For 17 crystals of space group Imm2 I calculated the density, shear modulus and bulk modulus with PET-OMat-S, using UPET 0.3.1, and collected the results in the table below. Unlike the other columns, the mean atomic mass is simply worked out from the formula.

```json
[
  {"crystal": "V3Ir4W", "density (g/cm³)": 16.08, "mean atomic mass (u)": 138, "shear modulus (GPa)": 103.14, "bulk modulus (GPa)": 275.42},
  {"crystal": "ZrV2CN2", "density (g/cm³)": 6.30, "mean atomic mass (u)": 39, "shear modulus (GPa)": 130.52, "bulk modulus (GPa)": 251.14},
  {"crystal": "HfTiVN3", "density (g/cm³)": 8.66, "mean atomic mass (u)": 53, "shear modulus (GPa)": 127.20, "bulk modulus (GPa)": 250.83},
  {"crystal": "TiTaVB3", "density (g/cm³)": 7.72, "mean atomic mass (u)": 52, "shear modulus (GPa)": 107.13, "bulk modulus (GPa)": 220.06},
  {"crystal": "V2CrRh5", "density (g/cm³)": 10.21, "mean atomic mass (u)": 84, "shear modulus (GPa)": 100.35, "bulk modulus (GPa)": 208.62},
  {"crystal": "CoNiRu", "density (g/cm³)": 10.42, "mean atomic mass (u)": 73, "shear modulus (GPa)": 119.69, "bulk modulus (GPa)": 203.78},
  {"crystal": "CoNi3RuSi10", "density (g/cm³)": 5.04, "mean atomic mass (u)": 41, "shear modulus (GPa)": 45.27, "bulk modulus (GPa)": 155.69},
  {"crystal": "Li3CoNi5Ge3", "density (g/cm³)": 7.24, "mean atomic mass (u)": 49, "shear modulus (GPa)": 35.95, "bulk modulus (GPa)": 133.82},
  {"crystal": "Mn3FeNiPd3", "density (g/cm³)": 8.80, "mean atomic mass (u)": 75, "shear modulus (GPa)": 52.76, "bulk modulus (GPa)": 129.71},
  {"crystal": "Ti3Al8Mo", "density (g/cm³)": 4.01, "mean atomic mass (u)": 38, "shear modulus (GPa)": 62.77, "bulk modulus (GPa)": 112.27},
  {"crystal": "TaSi2Ge2C", "density (g/cm³)": 6.13, "mean atomic mass (u)": 66, "shear modulus (GPa)": 35.79, "bulk modulus (GPa)": 103.70},
  {"crystal": "Al3AsPN", "density (g/cm³)": 3.19, "mean atomic mass (u)": 33, "shear modulus (GPa)": 54.29, "bulk modulus (GPa)": 94.59},
  {"crystal": "Al2InAs2N", "density (g/cm³)": 4.55, "mean atomic mass (u)": 55, "shear modulus (GPa)": 37.87, "bulk modulus (GPa)": 80.63},
  {"crystal": "LaPrAl2Si2", "density (g/cm³)": 4.79, "mean atomic mass (u)": 65, "shear modulus (GPa)": 53.45, "bulk modulus (GPa)": 80.02},
  {"crystal": "AlGa2AsP2", "density (g/cm³)": 3.86, "mean atomic mass (u)": 51, "shear modulus (GPa)": 45.23, "bulk modulus (GPa)": 72.13},
  {"crystal": "Si3Ge10Sn3", "density (g/cm³)": 4.76, "mean atomic mass (u)": 73, "shear modulus (GPa)": 37.02, "bulk modulus (GPa)": 53.85},
  {"crystal": "MgZn3CdSe5", "density (g/cm³)": 4.75, "mean atomic mass (u)": 73, "shear modulus (GPa)": 21.84, "bulk modulus (GPa)": 50.66}
]
```

Bulk modulus and density broadly move in the same direction in this set: a higher bulk modulus tends to come with a higher density. For ZrV2CN2 and CoNiRu, the bulk modulus is 251.14 GPa and 203.78 GPa, and the density is 6.30 g/cm³ and 10.42 g/cm³. Here the crystal with the higher bulk modulus has the lower density, against the tendency. The 5 crystals that contain vanadium have a mean density of 9.79 g/cm³, and the rest have a mean of 5.63 g/cm³. The density ranges from 3.19 g/cm³ for Al3AsPN up to 16.08 g/cm³ for V3Ir4W.